### Calculated maximum shift of a host atom, gap between filled and empty levels and defect formation energy of aluminium vacancies

The maximum shift of a host atom, gap between filled and empty levels and defect formation energy of 6 aluminium vacancies were calculated with r2SCAN+D3(BJ) in the unnamed code and are tabulated below.

```
crystal     crystal structure                                      defect  max. shift of a host atom (Å)  gap between filled and empty levels (eV)  defect formation energy (eV)
Al4SnO8                  C2/m  Al vacancy (4-fold site), cell of 38 atoms                            0.3                                       0.7                         13.11
ScAlGa2O6                  R3                Al vacancy, cell of 39 atoms                            0.4                                       0.6                         12.87
AlGaO3                    R32                Al vacancy, cell of 39 atoms                            0.2                                       0.2                         13.15
NaLiAl2Se4             C222_1  Al vacancy (site 1 of 2), cell of 31 atoms                            1.6                                       0.0                          5.12
Mg2Al3GaO8               R-3m                Al vacancy, cell of 27 atoms                            0.3                                       0.0                         12.79
AlB2PN2                    Cm                Al vacancy, cell of 35 atoms                            0.3                                       0.0                          6.10
```

Crystals with a larger gap between filled and empty levels generally have a higher defect formation energy. The Al vacancy in Al4SnO8 departs from this: its gap between filled and empty levels is larger than that of the Al vacancy in AlGaO3 (0.7 eV against 0.2 eV), yet its defect formation energy is lower (13.11 eV against 13.15 eV). The defects are neutral, and their energies refer to atoms exchanged with the pure elements.